# Results for indium-doped crystals: substitution energy, distance to the site's neighbours and change in volume per atom

Using UPET 0.3.1, the substitution energy, distance to the site's neighbours and change in volume per atom of 11 indium-doped crystals were calculated with PET-MAD-S 1.6. The results are tabulated below.

```
crystal      crystal structure                      defect  substitution energy (eV)  mean distance to neighbours (Å)  change in volume (%)
CuAgHgSnS4                 I-4  In-doped, cell of 32 atoms                     −0.46                            2.476                −0.068
Al2Ga3As2P3                R3m  In-doped, cell of 30 atoms                      0.41                            2.576                 1.585
CdPbSeS                    R3m  In-doped, cell of 28 atoms                      0.62                            2.754                −0.246
CdSnO3                     R-3  In-doped, cell of 40 atoms                     −0.97                            2.230                −0.507
Cu3Se2                 P-42_1m  In-doped, cell of 30 atoms                     −0.25                            2.709                 3.176
Ni3Pb2S2                  R-3m  In-doped, cell of 28 atoms                     −0.34                            2.826                −1.354
ZnHgSe2                   P3m1  In-doped, cell of 32 atoms                      0.29                            2.633                 1.632
Si3Ge                    P-4m2  In-doped, cell of 32 atoms                      1.03                            2.540                 1.669
MoSi2                   P6_222  In-doped, cell of 27 atoms                      1.85                            2.712                 2.911
ThGeSe                  I4/mmm  In-doped, cell of 30 atoms                      0.82                            3.079                 0.854
BN                    wurtzite  In-doped, cell of 72 atoms                      9.34                            1.930                 3.856
```

Where the substitution energy is higher, the change in volume per atom is usually larger too. One exception is given by In-doped ThGeSe and In-doped Cu3Se2, with values of substitution energy of 0.82 eV and −0.25 eV and values of change in volume per atom of 0.854 % and 3.176 %. Here the crystal with the higher substitution energy, In-doped ThGeSe, has the smaller change in volume per atom. At the top of the range in change in volume per atom stands In-doped BN with 3.856 %. At the bottom stands In-doped Ni3Pb2S2 with −1.354 %.

Defect energies are given for neutral defects, with atoms exchanged with the pure elements.